Using UPET with PET-MAD-S 1.6, we calculated the isotopically pure lattice thermal conductivity at 300 K and density for 8 crystals of two elements. The table shows what came out.

| crystal | lattice thermal conductivity at 300 K, single isotopes (W/(m K)) | density (g/cm³) |
|---|---|---|
| Nb2O5 (Pmmn) | 8.1 | 4.498 |
| BaSe (rock salt) | 9.5 | 4.916 |
| SiSn (R-3m) | 14.1 | 4.471 |
| GeO2 (I-42d) | 14.9 | 3.630 |
| Al2O3 (R-3c) | 32.0 | 3.977 |
| AlAs (P4_2/mnm) | 33.4 | 3.524 |
| Si7Sn (R3m) | 50.9 | 3.004 |
| B6P (R-3m) | 149.9 | 2.605 |

Of the crystals in the table, B6P has the highest isotopically pure lattice thermal conductivity at 300 K, at 149.9 W/(m K), and Nb2O5 has the lowest isotopically pure lattice thermal conductivity at 300 K, at 8.1 W/(m K). The density and the isotopically pure lattice thermal conductivity at 300 K mostly move in opposite directions here. The tendency does not hold everywhere. Compare BaSe and Nb2O5: the density is 4.916 g/cm³ for BaSe and 4.498 g/cm³ for Nb2O5, while the isotopically pure lattice thermal conductivity at 300 K is 9.5 W/(m K) for BaSe and 8.1 W/(m K) for Nb2O5, so the isotopically pure lattice thermal conductivity at 300 K of BaSe is higher.